## Calculated minimum direct gaps for crystals that contain fluorine

For 10 crystals that contain fluorine, minimum direct gaps were calculated with PBEsol in Elk 10.4.9. The table sums up what came out. The crystal structures had been relaxed beforehand with r2SCAN. The mean atomic mass in the table is not a calculated result. It follows directly from the formula.

| crystal | structure | minimum direct gap (eV) | mean atomic mass (u) |
|---|---|---|---|
| CsF | rock salt | 5.66 | 75.95 |
| RbCdF3 | cubic perovskite | 4.63 | 50.97 |
| CdF2 | fluorite | 3.39 | 50.14 |
| RbZnF3 | cubic perovskite | 5.14 | 41.57 |
| RbCaF3 | cubic perovskite | 6.61 | 36.51 |
| RbMgF3 | cubic perovskite | 7.31 | 33.35 |
| CaF2 | fluorite | 7.40 | 26.02 |
| NaF | rock salt | 6.39 | 20.99 |
| MgF2 | rutile | 7.03 | 20.77 |
| LiF | rock salt | 9.23 | 12.97 |

The minimum direct gap is largest for LiF, at 9.23 eV, and smallest for CdF2, at 3.39 eV. In most cases a larger minimum direct gap goes along with a lower mean atomic mass. CsF and CdF2 are a case where it does not hold. CsF has 5.66 eV for minimum direct gap and CdF2 has 3.39 eV, yet the mean atomic mass of CsF is higher, at 75.95 u against 50.14 u.